**Films with (110) faces: density of states near the Fermi level and work function**

This table gives density of states near the Fermi level and work function for 14 films with (110) faces. Calculations done in CP2K at the rev-vdW-DF2 level. Crystal structures: relaxed with PBEsol first. The values here were calculated on those.

```
crystal          crystal structure                    film  DOS within 0.2 eV of the Fermi level (states/eV per atom)  work function (eV)
Ti(110)                        fcc                   5.7 Å                                                      1.785               3.413
Ti2ZnPd(110)                P4/mmm                   6.8 Å                                                      1.599               4.518
WSiGe(110)                    I4mm                   4.6 Å                                                      0.882               4.772
MoSiGe(110)                   I4mm                   4.6 Å                                                      0.722               4.531
ZnPdRuPb(110)                 P4mm                   6.8 Å                                                      0.718               4.568
YRh(110)                 CsCl type                   9.6 Å                                                      0.617               3.819
ScTaB2(110)                 Pmn2_1                   8.4 Å                                                      0.524               3.978
TiNbSi2Ge2(110)               F222                   4.2 Å                                                      0.475               4.717
LiGa4CdIr2(110)                  –  8 Å, Cd at the surface                                                      0.432               4.359
LiGa2Ir(110)                     –  8 Å, Li at the surface                                                      0.404               4.229
LiCdAg2(110)                     –  9 Å, Cd at the surface                                                      0.386               3.944
CuAu3(110)                  P4/mmm                   4.1 Å                                                      0.366               5.519
Zr4TaC5(110)                I4/mmm                   4.6 Å                                                      0.259               3.382
Hf4NbC5(110)                I4/mmm                   4.6 Å                                                      0.241               3.480
```

The density of states near the Fermi level of Ti(110) is the highest here, 1.785 states/eV per atom. That of Hf4NbC5(110) is the lowest, 0.241 states/eV per atom. Sorting by work function says little about density of states near the Fermi level here. Ti2ZnPd(110) and MoSiGe(110) barely differ in work function (4.518 eV, 4.531 eV). In density of states near the Fermi level they are well apart (1.599 states/eV per atom, 0.722 states/eV per atom).